### Calculated minimum optical phonon frequency, density and maximum atomic spin moment for crystals that contain chlorine

Calculated minimum optical phonon frequency, density and maximum atomic spin moment of 14 crystals that contain chlorine are collected in the table. All values were obtained with rVV10 in the unnamed code.

```
crystal     structure  min. optical phonon at Γ (cm⁻¹)  density (g/cm³)  max. spin moment of an atom (μB)
TiGaCl6            R3                               85              2.9                               0.6
NiCl2            R-3m                              160              3.6                               1.5
VClO             Pmmn                               53              3.4                               1.5
Cu2ReCl6          R-3                               55              4.4                               1.7
Li2ReCl6          R-3                               82              3.6                               1.8
Na2ReCl6          R-3                               54              3.4                               1.8
TiCoCl6            R3                               67              2.9                               2.5
CoCl2       CdI2 type                              154              3.5                               2.5
MnCl3          P3_212                               14              2.9                               3.5
MnCoBr2Cl2       C2/m                               68              4.0                               4.3
MnZnBr2Cl2       C2/m                               59              4.0                               4.3
MnNiBr2Cl2       C2/m                               85              4.0                               4.3
MnCl2            R-3m                              133              3.1                               4.3
MnZnCl4          C2/m                               64              3.3                               4.4
```

No systematic trend connects the minimum optical phonon frequency with the density in the table.